**Crystals of space group Pmmm that contain oxygen, calculated bulk modulus and lattice parameter a**

The table lists bulk modulus and lattice parameter a for 6 crystals of space group Pmmm that contain oxygen, calculated with PBEsol in the unnamed code.

```
crystal,bulk modulus (GPa),a (Å)
Zr3NbO8,261.70,3.567
TiGeO4,225.54,2.901
Ti2GeSnO8,216.68,2.983
MgZnCu2O4,187.47,2.984
BaSrTiNbO6,182.65,3.997
BaSrHfTiO6,175.69,4.053
```

Zr3NbO8 has the highest bulk modulus in the table, 261.70 GPa. The lowest bulk modulus, 175.69 GPa, belongs to BaSrHfTiO6. Crystals with a higher bulk modulus mostly have a smaller lattice parameter a. Zr3NbO8 departs from this. Its bulk modulus is higher than that of Ti2GeSnO8 (261.70 GPa against 216.68 GPa), yet its lattice parameter a is larger (3.567 Å against 2.983 Å).